Density of states near the Fermi level, density and formation energy, computed for crystals that contain germanium

For 15 crystals that contain germanium, this entry gives density of states near the Fermi level, density and formation energy as obtained from PBE calculations in VASP 6.6.1.

| crystal | structure | DOS within 0.2 eV of the Fermi level (states/eV per atom) | density (g/cm³) | formation energy (eV/atom) |
|---|---|---|---|---|
| Al3Pd4Ge | R3 | 0.21 | 8.0 | −0.7720 |
| Pt3IrSi2Ge2 | Pm | 0.28 | 12.8 | −0.5651 |
| PdIr3Si2Ge2 | Pm | 0.28 | 11.9 | −0.5242 |
| NiIrSiGe | Pmn2_1 | 0.19 | 10.2 | −0.4894 |
| Co2SiGe | P2_1/m | 0.58 | 7.3 | −0.3576 |
| Ni2Pt2SiGe | P-6m2 | 0.63 | 12.6 | −0.3496 |
| In2Ge2Te4S | Cm | 0.30 | 5.8 | −0.1434 |
| WSiGe | Cmcm | 0.17 | 10.8 | −0.1012 |
| HfW3Si3Ge | Pm | 0.44 | 12.0 | −0.1003 |
| GeSn2Pb | R3m | 0.17 | 6.1 | 0.1229 |
| InCu4Ge | P-6m2 | 0.31 | 8.2 | 0.1244 |
| Ge5SnPb4 | I-4m2 | 0.19 | 6.6 | 0.2120 |
| LiGeB4 | Pmmm | 0.24 | 3.6 | 0.2308 |
| Si4Ge4SnC | R3m | 0.12 | 4.2 | 0.3498 |
| SiGe4C3 | P3m1 | 0.17 | 5.0 | 0.3663 |

Between Al3Pd4Ge, at −0.7720 eV/atom, and SiGe4C3, at 0.3663 eV/atom, lie all other formation energies of the table. Crystals with a higher density tend to have a lower formation energy. Compared with Al3Pd4Ge, Ni2Pt2SiGe has a higher density, 12.6 g/cm³ against 8.0 g/cm³. Even so, its formation energy of −0.3496 eV/atom is higher than that of Al3Pd4Ge, −0.7720 eV/atom. Averaged over the 3 crystals that contain iridium, the formation energy is −0.5262 eV/atom, against −0.0348 eV/atom for the rest. Usually, volumes calculated with PBE are a little too large, so the densities are a little too low. Not all of these crystals need exist outside of calculations, since calculations of this kind do not show whether they can be made.